### Volume per atom, Poisson's ratio and maximum zone-centre phonon frequency without LO shift for a set of crystals that contain vanadium

This section reports volume per atom, Poisson's ratio and maximum zone-centre phonon frequency without LO shift of 14 crystals that contain vanadium, computed with PET-OMat-S in UPET.

| crystal | volume per atom (Å³) | Poisson's ratio | max. phonon at Γ, no LO shift (cm⁻¹) |
|---|---|---|---|
| VAg8 (I4/mmm) | 17.7 | 0.38 | 172 |
| VCu8 (I4/mmm) | 12.2 | 0.36 | 252 |
| VZnNi (Imm2) | 12.5 | 0.36 | 275 |
| VAl4HgSe8 (F-43m) | 23.0 | 0.33 | 333 |
| NbVO4 (I4_1md) | 11.6 | 0.32 | 785 |
| TaVN (P3m1) | 12.2 | 0.32 | 556 |
| HfVCo4Si4 (Cmmm) | 12.9 | 0.30 | 530 |
| HfVO4 (P2_1/c) | 11.5 | 0.30 | 766 |
| HfV3O8 (Pmmm) | 11.0 | 0.29 | 820 |
| HfVSiC (P4/mmm) | 14.4 | 0.29 | 504 |
| ZrTiVSi3 (Amm2) | 15.6 | 0.28 | 373 |
| Hf3V2N5 (Immm) | 10.7 | 0.28 | 567 |
| V2Ir9W (R3m) | 14.3 | 0.26 | 252 |
| TaVMoP3 (P3m1) | 14.6 | 0.23 | 422 |

At the upper end of the maximum zone-centre phonon frequency without LO shift range is HfV3O8 with 820 cm⁻¹. At the lower end is VAg8 with 172 cm⁻¹. In general, the maximum zone-centre phonon frequency without LO shift is lower where the volume per atom is larger. The relation is a tendency, not a rule. A counterexample is HfVSiC against VCu8: its volume per atom is larger (14.4 Å³ against 12.2 Å³), but its maximum zone-centre phonon frequency without LO shift of 504 cm⁻¹ is higher than the 252 cm⁻¹ of VCu8. Averaged over the 3 crystals that contain oxygen, the maximum zone-centre phonon frequency without LO shift is 790 cm⁻¹, against 385 cm⁻¹ for the remaining crystals.